### Worked example: band gap and electron affinity of films that contain magnesium

Consider the 11 films that contain magnesium in the table below, whose band gap and electron affinity have been obtained from PBEsol+D3 calculations run in SIESTA 5.4.2. Before these calculations, the structures were relaxed with PBEsol, a different method.

| crystal | crystal structure | film | band gap (eV) | electron affinity (eV) |
|---|---|---|---|---|
| Na2MgCl4(100) | Pbam | 17.2 Å | 4.10 | 2.363 |
| MgSiN2(100) | Pna2_1 | 10.6 Å | 2.25 | 2.416 |
| MgZnTe2(11-20) | R3m | 4.4 Å | 2.97 | 2.682 |
| MgZnO2(10-10) | R-3m | 4.3 Å | 1.08 | 2.779 |
| Mg2HgTe2Se(100) | Imm2 | 4.5 Å | 2.25 | 3.322 |
| MgZn5O6(10-10) | P31m | 4.9 Å | 2.18 | 3.755 |
| MgZnCd2S4(010) | Cm | 10.0 Å | 2.38 | 3.808 |
| Mg3P2(11-20) | P-3m1 | 6.2 Å | 0.68 | 3.844 |
| Mg3ZnS4(11-20) | R-3m | 5.5 Å | 0.29 | 4.001 |
| MgCd3S4(010) | P2_1/m | 3.8 Å | 1.36 | 4.091 |
| MgZn4S5(100) | I-4 | 12.8 Å | 1.71 | 4.191 |

The band gap ranges from 0.29 eV for Mg3ZnS4(11-20) up to 4.10 eV for Na2MgCl4(100). As a rule, though not without exceptions, a larger band gap goes together with a smaller electron affinity in this table. A case that runs against it is MgZnCd2S4(010), whose band gap of 2.38 eV exceeds the 1.08 eV of MgZnO2(10-10), while its electron affinity of 3.808 eV is larger than the value for MgZnO2(10-10), 2.779 eV.